**Computed bulk modulus, Debye temperature and Poisson's ratio: crystals of space group P2**

This table holds calculated bulk modulus, Debye temperature and Poisson's ratio of 7 crystals of space group P2. Method: PBEsol, program: unnamed code.

```
crystal       bulk modulus (GPa)  elastic Debye temperature (K)  Poisson's ratio
MgTiTa2O8                 181.06                          504.9           0.3060
SiSn3O8                   208.63                          573.6           0.3016
MgTa2SiO8                 205.51                          551.1           0.2993
Si3SnO8                   271.97                          862.8           0.2655
Al2Ga2SbAs2P               68.15                          344.7           0.2598
Ta3Mo3CN5                 366.37                          662.0           0.2372
ZrTaMoSi6                 181.99                          611.8           0.1923
```

Where the Debye temperature is higher, the bulk modulus is usually higher too. Compare Si3SnO8 and Ta3Mo3CN5: the Debye temperature is higher for Si3SnO8 (862.8 K, against 662.0 K), but the bulk modulus is lower (271.97 GPa, against 366.37 GPa). The bulk modulus is highest for Ta3Mo3CN5, at 366.37 GPa, and lowest for Al2Ga2SbAs2P, at 68.15 GPa.